The table lists the work function and density of states near the Fermi level of 16 films with (010) faces, calculated with WC in SIESTA 5.4.2. Before these calculations, the structures had been relaxed with PBEsol.

| crystal | crystal structure | film | work function (eV) | DOS within 0.2 eV of the Fermi level (states/eV per atom) |
|---|---|---|---|---|
| AgAu2(010) | Immm | 8.2 Å | 4.79 | 0.27 |
| Ta3CN2(010) | Amm2 | 13.7 Å | 4.27 | 0.37 |
| Hf2TiC3(010) | Immm | 6.8 Å | 3.98 | 0.17 |
| Ti3NbCN3(010) | Cm | 6.0 Å | 3.32 | 0.44 |
| TiAl5AgW2(010) | Fmm2 | 20.2 Å | 4.31 | 0.71 |
| Ti2Ru2SO7(010) | – | 13 Å, S at the surface | 5.04 | 0.57 |
| TiNbSi2(010) | Cmmm | 4.5 Å | 3.46 | 0.64 |
| MnMo(010) | Cmmm | 4.2 Å | 4.26 | 1.41 |
| Ti2TaMo3(010) | Cmmm | 4.6 Å | 4.32 | 1.41 |
| TiRuO4(010) | – | 13 Å, O at the surface | 5.56 | 0.54 |
| NbSb2(010) | C2/m | 3.6 Å | 4.50 | 0.70 |
| Ti2Ru2SeO7(010) | – | 13 Å, Se at the surface | 4.91 | 0.61 |
| InSn(010) | C2/m | 6.8 Å | 3.89 | 0.47 |
| TaVH(010) | Cm | 8.0 Å | 3.23 | 0.82 |
| Al3Ni(010) | C2/m | 8.3 Å | 4.11 | 0.41 |
| TaNbVWO8(010) | Imm2 | 10.2 Å | 4.12 | 0.52 |

No clear relation between the work function and the density of states near the Fermi level is apparent in the table. TiRuO4(010) has the largest work function in the table, 5.56 eV. The smallest value, 3.23 eV, belongs to TaVH(010). Although their work function is almost equal, 4.27 eV for Ta3CN2(010) and 4.32 eV for Ti2TaMo3(010), the two differ clearly in density of states near the Fermi level: 0.37 states/eV per atom against 1.41 states/eV per atom.